Below are 10 elemental crystals. The density and mean nearest-neighbour distance in the table come from PBE calculations run in VASP.

```json
[
  {"crystal": "Cd", "structure": "fcc", "density (g/cm³)": 8.067, "mean nearest-neighbour distance (Å)": 3.20},
  {"crystal": "Li", "structure": "fcc", "density (g/cm³)": 0.573, "mean nearest-neighbour distance (Å)": 3.05},
  {"crystal": "Ta", "structure": "fcc", "density (g/cm³)": 15.958, "mean nearest-neighbour distance (Å)": 2.99},
  {"crystal": "Nb", "structure": "fcc", "density (g/cm³)": 8.248, "mean nearest-neighbour distance (Å)": 2.98},
  {"crystal": "Ga", "structure": "I-43d", "density (g/cm³)": 6.143, "mean nearest-neighbour distance (Å)": 2.85},
  {"crystal": "Mo", "structure": "I4/mmm", "density (g/cm³)": 9.870, "mean nearest-neighbour distance (Å)": 2.64},
  {"crystal": "Cu", "structure": "P4_132", "density (g/cm³)": 8.568, "mean nearest-neighbour distance (Å)": 2.46},
  {"crystal": "Ni", "structure": "bcc", "density (g/cm³)": 8.881, "mean nearest-neighbour distance (Å)": 2.42},
  {"crystal": "Fe", "structure": "I4/mmm", "density (g/cm³)": 8.623, "mean nearest-neighbour distance (Å)": 2.42},
  {"crystal": "Se", "structure": "Pbam", "density (g/cm³)": 5.108, "mean nearest-neighbour distance (Å)": 2.37}
]
```

In this table the mean nearest-neighbour distance and the density show no clear relation. The mean nearest-neighbour distance ranges from 2.37 Å for Se up to 3.20 Å for Cd. Ta and Nb have nearly the same mean nearest-neighbour distance (2.99 Å and 2.98 Å), but clearly different densities: 15.958 g/cm³ and 8.248 g/cm³.